Table of minimum optical phonon frequency, volume per atom and maximum zone-centre phonon frequency without LO shift for crystals that contain bismuth

The table below lists the minimum optical phonon frequency, volume per atom and maximum zone-centre phonon frequency without LO shift of 17 crystals that contain bismuth, calculated with PET-OMAD-S in UPET 0.3.1.

| crystal | min. optical phonon at Γ (cm⁻¹) | volume per atom (Å³) | max. phonon at Γ, no LO shift (cm⁻¹) |
|---|---|---|---|
| Ba3BiN (Pm-3m) | -110.6 | 33.0 | 106 |
| Bi3Sb (Pm) | 30.4 | 33.4 | 114 |
| ZnInBiTe (R3m) | 29.4 | 33.0 | 164 |
| GaGeBiSe4 (I-4m2) | -100.2 | 23.9 | 171 |
| BiSbTe2Se (C2) | 30.5 | 30.2 | 178 |
| Au2Bi (cubic Laves) | 13.0 | 20.8 | 188 |
| Ga3Bi2Sb (P3m1) | 24.3 | 30.6 | 198 |
| CoBi (NiAs type) | 108.2 | 18.0 | 223 |
| Nb6BiSb (Pm-3) | 93.1 | 18.3 | 224 |
| Cu3BiSe4 (C2/m) | -39.4 | 19.7 | 243 |
| CaZn2BiSb (Pmmm) | -75.5 | 28.2 | 262 |
| GeBi2Te2S2 (Imm2) | -117.4 | 28.9 | 295 |
| AlBiAsP (P3m1) | 36.7 | 27.4 | 364 |
| Bi2O3 (P-3m1) | 62.6 | 15.1 | 406 |
| BiVO4 (I4_1/a) | 73.0 | 12.6 | 796 |
| V2AgBiO7 (C2) | 56.3 | 14.8 | 880 |
| NaV2BiO7 (C2) | 86.5 | 15.0 | 899 |

Crystals with a larger volume per atom tend to have a lower maximum zone-centre phonon frequency without LO shift, although the relation is not strict. A counterexample is provided by AlBiAsP and CoBi. The former has the larger volume per atom, 27.4 Å³ as opposed to 18.0 Å³, but the higher maximum zone-centre phonon frequency without LO shift, 364 cm⁻¹ as opposed to 223 cm⁻¹. The comparison between GeBi2Te2S2 and Au2Bi yields an additional exception, since GeBi2Te2S2 combines the larger volume per atom (28.9 Å³ versus 20.8 Å³) with a maximum zone-centre phonon frequency without LO shift that is higher than that of Au2Bi (295 cm⁻¹ versus 188 cm⁻¹). A similar volume per atom does not imply a similar maximum zone-centre phonon frequency without LO shift. For Bi2O3 and NaV2BiO7, the volume per atom is 15.1 Å³ and 15.0 Å³, respectively, while the maximum zone-centre phonon frequency without LO shift is 406 cm⁻¹ and 899 cm⁻¹. Among the entries, Bi3Sb has the largest volume per atom, at 33.4 Å³, and BiVO4 has the smallest volume per atom, at 12.6 Å³. Where the table lists a negative phonon frequency, this should be read as an imaginary frequency, and the structure in this form is accordingly not stable. The results say nothing about whether every crystal listed can be produced. Some of them are known only from calculations.